A table of mean nearest-neighbour distance and band gap for single layers

Below you will find 6 single layers. Their mean nearest-neighbour distance and band gap were calculated with PBE+D3, and VASP was the program used.

```
crystal     mean nearest-neighbour distance (Å)  band gap (eV)
Al5GaSe3S3                               2.3591          1.816
BiTeCl                                   2.9819          1.803
In2SeS                                   2.6050          1.627
SnSeS                                    2.6485          0.934
CdSnS3                                   2.5622          0.000
Cu2TeS                                   2.3794          0.000
```

Even with almost the same band gap, 1.816 eV for Al5GaSe3S3 and 1.803 eV for BiTeCl, these two crystals differ clearly in mean nearest-neighbour distance, at 2.3591 Å and 2.9819 Å. It is worth checking whether band gap and mean nearest-neighbour distance are related. For these crystals, no clear link can be seen. Of the crystals listed, 3 contain selenium. Their mean band gap is 1.459 eV, while the others have a mean of 0.601 eV.